Calculations with SevenNet-l3i5, carried out in SevenNet, yielded the formation energy and minimum optical phonon frequency of the 11 crystals of space group I4mm shown in the table. Unlike the other columns, the mean atomic mass is derived directly from the formula rather than calculated.

```
crystal	mean atomic mass (u)	formation energy (eV/atom)	min. optical phonon at Γ (cm⁻¹)
Sr3ZrHfO7	53.7	-3.19	-36.68
LaMgScO4	38.9	-2.96	-215.32
NiWGe	105.1	0.09	63.01
Al4CoNiAg2	55.2	-0.25	42.06
CuAg2Mo2	94.2	0.46	78.24
K2OsBrF5	49.3	-2.07	-42.65
K2OsI5Br	109.2	-0.74	-27.27
HfTi2CN2	52.4	-1.52	138.52
ZrRuPb2O6	70.3	-1.68	-123.46
SrSc2HfGe2	83.5	-0.47	71.34
ZrNbPb2O6	69.5	-2.16	-39.01
```

As a rule, crystals whose minimum optical phonon frequency is higher also have a higher formation energy. An exception is formed by Sr3ZrHfO7 and ZrRuPb2O6: Sr3ZrHfO7 has the higher minimum optical phonon frequency (−36.68 cm⁻¹ against −123.46 cm⁻¹), yet its formation energy is lower (−3.19 eV/atom against −1.68 eV/atom). The minimum optical phonon frequency ranges from −215.32 cm⁻¹ for LaMgScO4 to 138.52 cm⁻¹ for HfTi2CN2.

In the table, negative phonon frequencies denote imaginary frequencies, which indicate that the structure is not stable in this form. Some of these crystals exist only on paper, and calculations of this kind do not reveal whether all of them can be made.